Density of states near the Fermi level, minimum optical phonon frequency, formation energy and lattice parameter a across crystals with the Heusler structure, computed values

For 9 crystals with the Heusler structure we computed the density of states near the Fermi level, minimum optical phonon frequency, formation energy and lattice parameter a with LDA in VASP, and the results are collected in the table.

```
crystal  DOS within 0.2 eV of the Fermi level (states/eV per atom)  min. optical phonon at Γ (cm⁻¹)  formation energy (eV/atom)  a (Å)
Ti2MnCr                                                      1.591                           192.19                      -0.098   5.86
TiNbMo2                                                      1.042                           185.51                      -0.118   6.28
Ni2AuSn                                                      0.496                           139.59                      -0.174   6.06
AuHgPd2                                                      0.295                           117.91                      -0.192   6.35
Li2CuBi                                                      0.325                            48.81                      -0.228   6.31
Li2AgSn                                                      0.271                            88.41                      -0.356   6.31
NbAlOs2                                                      0.108                           190.79                      -0.423   6.16
VAlOs2                                                       0.291                           197.80                      -0.460   5.96
TaAlOs2                                                      0.058                           163.62                      -0.534   6.15
```

If you compare two crystals from the table, the one with the higher minimum optical phonon frequency usually has the smaller lattice parameter a. Compare TiNbMo2 with Ni2AuSn. Although TiNbMo2 has a higher minimum optical phonon frequency (185.51 cm⁻¹ versus 139.59 cm⁻¹), its lattice parameter a is larger (6.28 Å versus 6.06 Å). Averaged over the 3 crystals that contain osmium, the minimum optical phonon frequency is 184.07 cm⁻¹. For the remaining crystals the average is 128.74 cm⁻¹.